# Table of volume per atom and band gap for crystals that contain gallium

Below are 8 crystals that contain gallium. For each one, unnamed-code calculations at the r2SCAN+D3(BJ)-ATM+SOC level give the volume per atom and band gap shown.

| crystal | structure | volume per atom (Å³) | band gap (eV) |
|---|---|---|---|
| Al2GaInN4 | P-6m2 | 11.5 | 1.9 |
| GaTlS2 | P-6m2 | 24.6 | 0.8 |
| Al2GaSb3 | P3m1 | 28.9 | 0.7 |
| Ga4Te2SeS | P3m1 | 26.9 | 0.4 |
| GaSb | zinc blende | 28.5 | 0.3 |
| V2GaC | P6_3/mmc | 11.7 | 0.0 |
| GaHgS2 | P-6m2 | 25.1 | 0.0 |
| GaIrO4 | I4_1md | 10.2 | 0.0 |

Knowing the volume per atom of a crystal here tells you little about its band gap.